PBE calculations in VASP gave the density, mean nearest-neighbour distance and formation energy listed here for 8 crystals that contain aluminium.

```
crystal    structure  density (g/cm³)  mean nearest-neighbour distance (Å)  formation energy (eV/atom)
Al13Co2Pb       Amm2            4.243                               2.6268                       0.073
Al6P2C3         R-3m            2.688                               2.1097                      -0.163
MgAl10In        C2/m            3.180                               2.8505                       0.043
AlSn            R-3m            5.247                               3.1345                       0.203
La2CrAlO6        R-3            6.509                               2.0321                      -3.054
AlCu2Pt         C2/m           10.729                               2.5872                      -0.422
Al2AgS4       I4/mmm            3.145                               2.2499                      -0.044
Hf2AlW2C3      P-3m1           12.238                               2.2802                      -0.368
```

Crystals with a higher formation energy mostly have a larger mean nearest-neighbour distance as well. Compare Al6P2C3 and AlCu2Pt: the formation energy of Al6P2C3 is higher (-0.163 eV/atom against -0.422 eV/atom), but its mean nearest-neighbour distance is smaller (2.1097 Å against 2.5872 Å).